The following table reports calculated minimum direct gaps for 13 crystals of three elements. The calculations were made with LDA, and VASP was used throughout. The crystal structures had previously been relaxed with PBEsol, and these calculations were made on the relaxed structures. The column of mean atomic mass is derived from the chemical formulae rather than from the calculations.

| crystal | structure | minimum direct gap (eV) | mean atomic mass (u) |
|---|---|---|---|
| SrCaH4 | Pmc2_1 | 3.486 | 21.96 |
| LaTaO4 | P-4m2 | 2.459 | 63.98 |
| Cd2SnO4 | Pbam | 0.487 | 58.22 |
| TiSn3O8 | Pmmm | 0.898 | 44.33 |
| SrHfO3 | P4/mbm | 3.696 | 62.82 |
| TaVO5 | Pmc2_1 | 1.860 | 44.56 |
| LiMnO2 | Fddd | 0.484 | 23.47 |
| LiAg3S2 | Ibam | 1.361 | 65.78 |
| Rb2PbO2 | P2_12_12_1 | 2.410 | 82.03 |
| CsMnSb | P4/nmm | 0.440 | 103.20 |
| Zn2In2O5 | P6_3/mmc | 0.800 | 48.93 |
| MgSnO3 | R32 | 2.358 | 38.20 |
| ZrSi2O6 | C2 | 5.248 | 27.04 |

At the upper end of the range in minimum direct gap stands ZrSi2O6, with 5.248 eV. At the lower end stands CsMnSb, with 0.440 eV. No clear relation between the mean atomic mass and the minimum direct gap can be discerned in this table.